Sheets that contain phosphorus: mean nearest-neighbour distance and layer spacing

What follows is a table of mean nearest-neighbour distance and layer spacing for 6 sheets that contain phosphorus, computed with LDA in GPAW.

| crystal | form | mean nearest-neighbour distance (Å) | layer spacing (Å) |
|---|---|---|---|
| B3P2N | 2 layers | 1.5801 | 3.3598 |
| BP | 3 layers | 1.8366 | 3.5324 |
| CrPI | turned 180°, P over Cr | 2.4473 | 5.9396 |
| MoPBr | 3 layers | 2.4675 | 6.1090 |
| TiPI | 3 layers | 2.5314 | 6.0001 |
| SrPbPI | turned 180°, Pb over Sr | 2.9402 | 8.2051 |

Crystals with a larger layer spacing mostly have a larger mean nearest-neighbour distance as well, though not in every case. Not every crystal follows the trend. For MoPBr the layer spacing is 6.1090 Å, larger than the 6.0001 Å of TiPI, and still its mean nearest-neighbour distance (2.4675 Å) is smaller than that of TiPI (2.5314 Å).